### Table of shear modulus and volume per atom for crystals that contain indium

Values of shear modulus and volume per atom for 8 crystals that contain indium follow. They were calculated with MACE-MPA-0 in MACE.

| crystal | shear modulus (GPa) | volume per atom (Å³) |
|---|---|---|
| GaIn4Sb5 (R3m) | 18 | 34.85 |
| Ga3In3As4P2 (Pm) | 28 | 25.63 |
| MgIn3 (Cu3Au type) | 9 | 25.13 |
| ThInIr (P-62m) | 39 | 22.87 |
| InNiSb (half-Heusler) | 28 | 20.88 |
| InCuAg2 (Pmm2) | 21 | 17.71 |
| ZnAl2In2CdO8 (Imm2) | 62 | 12.04 |
| Ti3InN4 (Pm-3m) | 126 | 10.54 |

The shear modulus ranges from 9 GPa for MgIn3 to 126 GPa for Ti3InN4. Where the shear modulus is higher, the volume per atom is mostly smaller. ThInIr is an exception: its shear modulus is higher than that of InCuAg2 (39 GPa against 21 GPa), yet its volume per atom is larger (22.87 Å³ against 17.71 Å³).